Here we look at 12 crystals that contain sulfur. The table shows their band gaps. We calculated these values with G0W0@HSE06, using VASP 6.6.1. Before these calculations, the structures were relaxed. The method used for that step was HSE06. The mean atomic mass is not a calculated result. It follows directly from the chemical formula.

| crystal | structure | band gap (eV) | mean atomic mass (u) |
|---|---|---|---|
| CdAg2SnTe3S | Cc | 0.56 | 108 |
| CdAg2SnTe3S | P1 | 0.89 | 108 |
| La2TaNbS8 | C2 | 1.50 | 67 |
| TiPbS3 | P4mm | 1.53 | 70 |
| CdAg2SnS4 | Pmn2_1 | 1.57 | 72 |
| CdAg2GeS4 | Pmn2_1 | 1.98 | 66 |
| Ca2Ti2S3O3 | Fmm2 | 2.28 | 32 |
| Y4Cu4Se3SO4 | I4mm | 2.44 | 59 |
| Y2Cu2SeSO2 | Imma | 2.49 | 56 |
| Y4Cu4SeS3O4 | I4mm | 2.55 | 53 |
| ZnS | P6_3mc | 3.76 | 49 |
| ZnS | wurtzite | 3.89 | 49 |

A pattern appears when we sort by band gap. As the band gap becomes larger, the mean atomic mass mostly becomes lower. Some crystals may break the pattern. Be careful with this trend. For Y4Cu4SeS3O4, the band gap is 2.55 eV and the mean atomic mass is 53 u. For Ca2Ti2S3O3, the band gap is 2.28 eV and the mean atomic mass is 32 u. Here the larger band gap comes with a mean atomic mass that is higher.

Now split the table into two groups. 3 crystals contain tin. Their mean band gap is 1.01 eV. The remaining crystals have a mean band gap of 2.49 eV. The band gap is largest for ZnS (wurtzite). Its value is 3.89 eV. The band gap is smallest for CdAg2SnTe3S (Cc). Its value is 0.56 eV.